Poisson's ratio, transverse speed of sound, minimum optical phonon frequency and longitudinal speed of sound for a set of crystals that contain phosphorus

All values in the table are calculated. They cover the Poisson's ratio, transverse speed of sound, minimum optical phonon frequency and longitudinal speed of sound of 11 crystals that contain phosphorus and come from GFN1-xTB runs in tblite.

| crystal | Poisson's ratio | transverse speed of sound (km/s) | min. optical phonon at Γ (cm⁻¹) | longitudinal speed of sound (km/s) |
|---|---|---|---|---|
| In4AsP3 (Amm2) | 0.344 | 2.14 | 29 | 4.4 |
| Al3In3AsP5 (Pmm2) | 0.327 | 2.64 | 36 | 5.2 |
| Al4SbP3 (P-43m) | 0.312 | 3.21 | 74 | 6.1 |
| Al6SbAsP4 (C222) | 0.311 | 3.13 | 57 | 6.0 |
| Al5As4P (R3m) | 0.310 | 2.87 | 39 | 5.5 |
| Ga6SbAs2P3 (P3m1) | 0.300 | 2.53 | 27 | 4.7 |
| Al3AsP2 (Cm) | 0.285 | 3.51 | 64 | 6.4 |
| AlP (wurtzite) | 0.272 | 4.07 | 94 | 7.3 |
| Al2Ga4As3P3 (Cm) | 0.267 | 2.90 | 57 | 5.1 |
| B4PN3 (Cm) | 0.179 | 8.49 | 284 | 13.6 |
| B6AsP5 (Cm) | 0.174 | 6.31 | 162 | 10.1 |

The minimum optical phonon frequency generally follows the transverse speed of sound: where one is higher, the other is usually higher. Not every pair fits. Ga6SbAs2P3 has a transverse speed of sound of 2.53 km/s and In4AsP3 one of 2.14 km/s, yet the minimum optical phonon frequency of Ga6SbAs2P3 (27 cm⁻¹) is lower than that of In4AsP3 (29 cm⁻¹). Of the crystals listed, 8 contain arsenic. Their mean minimum optical phonon frequency is 59 cm⁻¹, compared with 151 cm⁻¹ for the rest.